The table lists mean nearest-neighbour distance, maximum atomic spin moment, surface energy and work function for 9 films with (11-20) faces, calculated with PBEsol in Quantum ESPRESSO 7.5.

```
crystal         crystal structure   film  mean nearest-neighbour distance (Å)  max. spin moment of an atom (μB)  surface energy (J/m²)  work function (eV)
NiPd(11-20)                  R-3m  6.6 Å                                 2.48                              0.93                   2.09               4.634
FeCo2(11-20)                P-3m1  3.7 Å                                 2.32                              2.86                   2.80               4.319
Fe2AsI(11-20)               P-6m2  5.6 Å                                 2.36                              2.48                   0.52               4.964
CrTe(11-20)             NiAs type  4.0 Å                                 2.71                              3.57                   0.48               4.231
FeCo(11-20)                  R-3m  8.7 Å                                 2.41                              2.90                   2.76               4.334
Co2PBr(11-20)               P-6m2  4.8 Å                                 2.19                              1.14                   0.75               5.234
TiCrSb2(11-20)              P-3m1  4.0 Å                                 2.66                              2.81                   1.16               4.917
FeCu(11-20)                  R-3m  6.2 Å                                 2.42                              2.83                   2.29               4.358
CoNi(11-20)               WC type  3.7 Å                                 2.32                              1.97                   2.89               4.658
```

Of all entries, Co2PBr(11-20) has the largest work function, 5.234 eV, and CrTe(11-20) the smallest work function, 4.231 eV. Crystals with a larger maximum atomic spin moment mostly have a smaller work function, with some exceptions. Fe2AsI(11-20) and NiPd(11-20) go against this: Fe2AsI(11-20) has the larger maximum atomic spin moment (2.48 μB against 0.93 μB) but the larger work function (4.964 eV against 4.634 eV).